# Volume per atom and density in crystals that contain silicon

Listed below are 12 crystals that contain silicon with their volume per atom and density, as computed with PBE in VASP. The mean atomic mass is determined by the formula and requires no calculation.

```
crystal            mean atomic mass (u)  volume per atom (Å³)  density (g/cm³)
SiB4 (P3m1)                        14.3                  9.46              2.5
Co2RuSi3 (P4/mmm)                  50.5                 11.41              7.4
MgSi3N (Pm-3m)                     24.5                 14.36              2.8
Si2I (P6_3/mmc)                    61.0                 23.24              4.4
RuSiGe3 (P-6m2)                    69.4                 21.34              5.4
SiF (Pmmn)                         23.5                 21.27              1.8
Si4S (Im-3m)                       28.9                 18.65              2.6
Zr3Si2 (P-3m1)                     66.0                 20.94              5.2
Si2C (Cmcm)                        22.7                 11.12              3.4
TiMoSi4 (Cmmm)                     42.7                 13.89              5.1
CdSiP2 (I-42d)                     50.6                 21.69              3.9
Sr3Si2 (R-3c)                      63.8                 38.77              2.7
```

Of the crystals listed, Co2RuSi3 has the highest density (7.4 g/cm³) and SiF the lowest (1.8 g/cm³). The table shows a tendency for the mean atomic mass to rise with the density.

Although TiMoSi4 has a higher density than Sr3Si2 (5.1 g/cm³ and 2.7 g/cm³), its mean atomic mass of 42.7 u is lower than the 63.8 u of Sr3Si2. The lower density of Sr3Si2 relative to TiMoSi4, despite its heavier atoms, follows from its volume per atom: 38.77 Å³ for Sr3Si2 compared with 13.89 Å³ for TiMoSi4. Zr3Si2 and TiMoSi4 differ little in density, 5.2 g/cm³ compared with 5.1 g/cm³, but considerably in mean atomic mass, 66.0 u compared with 42.7 u.